**Calculated transverse speed of sound, density, maximum zone-centre phonon frequency without LO shift and shear modulus of crystals that contain oxygen**

In the following table I have gathered the transverse speed of sound, density, maximum zone-centre phonon frequency without LO shift and shear modulus of 8 crystals that contain oxygen, which were obtained from MACE-MPA-0 calculations carried out in MACE.

| crystal | transverse speed of sound (km/s) | density (g/cm³) | max. phonon at Γ, no LO shift (cm⁻¹) | shear modulus (GPa) |
|---|---|---|---|---|
| Zr2Hf2NbO10 (R-3m) | 3.5 | 7.9 | 604.58 | 96 |
| Hf2NbVO8 (Cmm2) | 3.4 | 7.1 | 746.03 | 84 |
| AgBO2 (I-42d) | 3.4 | 6.6 | 938.45 | 75 |
| AlGaCu2O4 (P-3m1) | 3.4 | 5.5 | 723.65 | 64 |
| YNbO4 (P2/c) | 3.3 | 5.3 | 756.25 | 60 |
| Ni2PtTeO6 (R3) | 2.6 | 7.5 | 583.86 | 50 |
| K2TaVO6 (Amm2) | 3.0 | 5.2 | 794.65 | 48 |
| LaCdPO (R-3m) | 2.6 | 6.1 | 425.61 | 40 |

There is a tendency in the table for a higher transverse speed of sound to go together with a higher shear modulus, even if not every crystal fits it. When K2TaVO6 and Ni2PtTeO6 are compared, the tendency is reversed: K2TaVO6 has the higher transverse speed of sound, 3.0 km/s against 2.6 km/s, yet its shear modulus is lower, 48 GPa against 50 GPa.